Calculated entropy at 298 K and Debye temperature of crystals that contain niobium

Below you will find 8 crystals that contain niobium. Their entropy at 298 K and Debye temperature were computed with PET-OMAD-S in UPET 0.3.1.

| crystal | entropy at 298 K (J/(K·mol of atoms)) | elastic Debye temperature (K) |
|---|---|---|
| NbAlO4 (C2/c) | 14.30 | 669 |
| Ba2NbAlO6 (Fm-3m) | 20.38 | 548 |
| TaNb3C4 (Pm-3m) | 20.94 | 566 |
| NbSi2 (P6_422) | 22.33 | 615 |
| NbAs (I4_1md) | 28.64 | 392 |
| TaNbRu2Sb2 (P-4m2) | 32.87 | 300 |
| Ta3NbRu4Sb4 (P-43m) | 33.50 | 290 |
| Nb6IrSn (Pm-3) | 36.08 | 337 |

The highest entropy at 298 K in the table belongs to Nb6IrSn (36.08 J/(K·mol of atoms)). The lowest entropy at 298 K belongs to NbAlO4 (14.30 J/(K·mol of atoms)). On the whole, a higher Debye temperature goes with a lower entropy at 298 K in this table. Expect some exceptions. An example that breaks the pattern: NbSi2 (Debye temperature 615 K, entropy at 298 K 22.33 J/(K·mol of atoms)) and Ba2NbAlO6 (Debye temperature 548 K, entropy at 298 K 20.38 J/(K·mol of atoms)). Although the Debye temperature of NbSi2 is higher, its entropy at 298 K is higher.